Calculated band gaps of crystals of space group I4_1md

For 8 crystals of space group I4_1md, we calculated the band gaps with LAK, using VASP, and the results are collected in the table below. Before these calculations, the structures had been relaxed with PBEsol. The mean atomic mass is included for reference and is obtained from the formula alone, not from the calculations.

\begin{tabular}{lrr}
\hline
crystal & mean atomic mass (u) & band gap (eV) \\
\hline
SnSiO4 & 35.1 & 3.5 \\
HfTiO4 & 48.4 & 2.9 \\
NbNO & 41.0 & 1.6 \\
NbN & 53.5 & 0.6 \\
WMoN & 97.9 & 0.0 \\
BaInAs & 109.0 & 0.0 \\
BaInBi & 153.7 & 0.0 \\
NbAs & 83.9 & 0.0 \\
\hline
\end{tabular}

The mean atomic mass and the band gap largely run against each other, so a higher mean atomic mass mostly comes with a smaller band gap. Compare HfTiO4 with NbNO. The mean atomic mass is higher for HfTiO4 (48.4 u against 41.0 u), but the band gap of HfTiO4 is larger (2.9 eV against 1.6 eV). For the 3 crystals that contain oxygen, the mean band gap comes to 2.7 eV, against 0.1 eV for all others.